VASP calculations with PBEsol supplied the mean nearest-neighbour distance and elastic constant C13 of the 14 crystals of space group P6_3/mmc tabulated below.

```
crystal	mean nearest-neighbour distance (Å)	C13 (GPa)
KZnSb	2.96	7.90
KLiS	2.69	15.33
K3Mo2IO7	2.14	16.26
CaAgAs	2.77	28.22
Mg3In	3.14	31.06
BaIn2P2	2.74	31.13
AlInS3	2.42	48.25
LaZnSi	2.69	48.49
YAgO2	2.09	83.19
HfTiSi	2.66	83.96
YCuO2	1.92	94.78
Cu	2.52	99.71
YAuO2	2.07	100.61
WB2	1.93	200.85
```

In most cases, a crystal whose mean nearest-neighbour distance is larger has a lower elastic constant C13. Compared with K3Mo2IO7, LaZnSi has a larger mean nearest-neighbour distance, 2.69 Å against 2.14 Å. Even so, its elastic constant C13 of 48.49 GPa is higher than that of K3Mo2IO7, 16.26 GPa. A mean elastic constant C13 of 13.16 GPa holds for the 3 crystals that contain potassium. For the remaining crystals it is 77.30 GPa. In this set the elastic constant C13 is highest for WB2 (200.85 GPa) and lowest for KZnSb (7.90 GPa).